We calculated the defect formation energy, maximum shift of a host atom and outward shift of the neighbours of 13 mercury vacancies with r2SCAN. The runs were done in the unnamed code. The table shows the results.

```json
[
  {"crystal": "KHg2", "crystal structure": "Imma", "defect": "Hg vacancy, cell of 23 atoms", "defect formation energy (eV)": 0.0, "max. shift of a host atom (Å)": 0.10, "mean outward shift of neighbours (Å)": -0.01},
  {"crystal": "CdHg2Se3", "crystal structure": "P3m1", "defect": "Hg vacancy (site 1 of 2), cell of 23 atoms", "defect formation energy (eV)": 2.3, "max. shift of a host atom (Å)": 0.22, "mean outward shift of neighbours (Å)": -0.20},
  {"crystal": "Tl2HgSiTe4", "crystal structure": "I-42m", "defect": "Hg vacancy, cell of 31 atoms", "defect formation energy (eV)": 1.8, "max. shift of a host atom (Å)": 0.24, "mean outward shift of neighbours (Å)": 0.00},
  {"crystal": "HgSnCO", "crystal structure": "R3m", "defect": "Hg vacancy, cell of 63 atoms", "defect formation energy (eV)": 2.3, "max. shift of a host atom (Å)": 0.25, "mean outward shift of neighbours (Å)": 0.22},
  {"crystal": "Hg6TeSe5", "crystal structure": "P3m1", "defect": "Hg vacancy (site 3 of 6), cell of 35 atoms", "defect formation energy (eV)": 2.0, "max. shift of a host atom (Å)": 0.27, "mean outward shift of neighbours (Å)": -0.17},
  {"crystal": "ZnHg2Te3", "crystal structure": "Cm", "defect": "Hg vacancy (site 4 of 4), cell of 23 atoms", "defect formation energy (eV)": 1.5, "max. shift of a host atom (Å)": 0.29, "mean outward shift of neighbours (Å)": -0.25},
  {"crystal": "CdHgTeSe", "crystal structure": "P3m1", "defect": "Hg vacancy, cell of 35 atoms", "defect formation energy (eV)": 2.1, "max. shift of a host atom (Å)": 0.29, "mean outward shift of neighbours (Å)": -0.15},
  {"crystal": "ZnHg3Te2Se2", "crystal structure": "Cm", "defect": "Hg vacancy (next to 1 Se and 3 Te), cell of 31 atoms", "defect formation energy (eV)": 1.6, "max. shift of a host atom (Å)": 0.40, "mean outward shift of neighbours (Å)": -0.33},
  {"crystal": "Cd3HgTe2SeS", "crystal structure": "Cm", "defect": "Hg vacancy, cell of 31 atoms", "defect formation energy (eV)": 2.2, "max. shift of a host atom (Å)": 0.42, "mean outward shift of neighbours (Å)": -0.22},
  {"crystal": "Hg5Te2S3", "crystal structure": "R3m", "defect": "Hg vacancy (site 5 of 5), cell of 29 atoms", "defect formation energy (eV)": 1.2, "max. shift of a host atom (Å)": 0.43, "mean outward shift of neighbours (Å)": -0.39},
  {"crystal": "HgP4", "crystal structure": "P2_1/c", "defect": "Hg vacancy, cell of 39 atoms", "defect formation energy (eV)": 1.6, "max. shift of a host atom (Å)": 0.57, "mean outward shift of neighbours (Å)": -0.22},
  {"crystal": "Ba2CuHgS4", "crystal structure": "P4/mmm", "defect": "Hg vacancy, cell of 31 atoms", "defect formation energy (eV)": 1.6, "max. shift of a host atom (Å)": 0.61, "mean outward shift of neighbours (Å)": 0.33},
  {"crystal": "AgHgAsS3", "crystal structure": "Cc", "defect": "Hg vacancy, cell of 35 atoms", "defect formation energy (eV)": 2.2, "max. shift of a host atom (Å)": 0.61, "mean outward shift of neighbours (Å)": 0.10}
]
```

Knowing the maximum shift of a host atom does not help to predict the defect formation energy in this set. The 4 crystals that contain sulfur have a mean maximum shift of a host atom of 0.52 Å. The others have a mean of 0.29 Å.